**Computed band gaps for crystals of space group Cm that contain sulfur**

Using LAK in VASP, we computed the band gaps of 9 crystals of space group Cm that contain sulfur. The table summarizes what came out. Keep in mind that the geometries come from an earlier relaxation with PBE+D3(BJ). Do not count the mean atomic mass among the computed results. It is fixed by the formula.

| crystal | mean atomic mass (u) | band gap (eV) |
|---|---|---|
| SnSeS | 76.58 | 1.303 |
| W2MoSeS5 | 78.10 | 1.023 |
| WMoS4 | 68.01 | 0.990 |
| MoSeS | 68.99 | 0.890 |
| Hf2SnSe3S3 | 89.86 | 0.776 |
| Sb2As2Te3S3 | 87.23 | 0.198 |
| Ta2PdTeSeS4 | 89.24 | 0.000 |
| ReMoSe2S2 | 84.04 | 0.000 |
| Ta2PdTe2S4 | 94.64 | 0.000 |

In most rows, a larger band gap is paired with a lower mean atomic mass. Treat this as a tendency, not a rule. A counterexample: Hf2SnSe3S3 (band gap 0.776 eV, mean atomic mass 89.86 u) and ReMoSe2S2 (band gap 0.000 eV, mean atomic mass 84.04 u). The band gap of Hf2SnSe3S3 is larger, yet its mean atomic mass is higher. A second exception is SnSeS, which has a larger band gap than WMoS4 (1.303 eV against 0.990 eV), yet its mean atomic mass is higher than that of WMoS4 (76.58 u against 68.01 u). Averaged over the 3 crystals that contain tellurium, the band gap is 0.066 eV, compared with 0.830 eV for the remaining crystals.